Crystals that contain fluorine compared by density of states near the Fermi level, volume per atom and density

The following table collects calculated density of states near the Fermi level, volume per atom and density for 12 crystals that contain fluorine. We obtain them with optB88-vdW in CP2K 2026.2. The calculations do not produce the mean atomic mass. It follows from the formula.

```
crystal,DOS within 0.2 eV of the Fermi level (states/eV per atom),mean atomic mass (u),volume per atom (Å³),density (g/cm³)
K2TeBrF6 (Fm-3m),0.42,40.0,23.4,2.84
Rb2TeBrF6 (Fm-3m),0.42,49.2,23.6,3.47
Cs2SBrF6 (Fm-3m),0.38,49.2,20.8,3.92
Cs2TeBrF6 (Fm-3m),0.43,58.7,24.6,3.97
Cs2SeBrF6 (Fm-3m),0.43,53.9,22.1,4.04
AlAgNF (P3m1),0.50,42.0,16.1,4.34
NbPF (P-6m2),0.43,47.6,16.0,4.93
Sr2Ti2Sb2OF2 (I4/mmm),0.43,63.2,20.0,5.25
PdF2 (rutile),0.83,48.1,14.0,5.71
InAgNF (P3m1),0.49,63.9,18.6,5.71
AgF (rock salt),0.61,63.4,15.4,6.84
AuF (rock salt),0.88,108.0,15.9,11.31
```

Crystals with a higher density of states near the Fermi level mostly have a higher density as well. AlAgNF runs against this tendency: its density of states near the Fermi level is higher than that of Sr2Ti2Sb2OF2 (0.50 states/eV per atom against 0.43 states/eV per atom), yet its density is lower (4.34 g/cm³ against 5.25 g/cm³). Of all entries, AuF has the highest density of states near the Fermi level, at 0.88 states/eV per atom, and Cs2SBrF6 the lowest density of states near the Fermi level, at 0.38 states/eV per atom.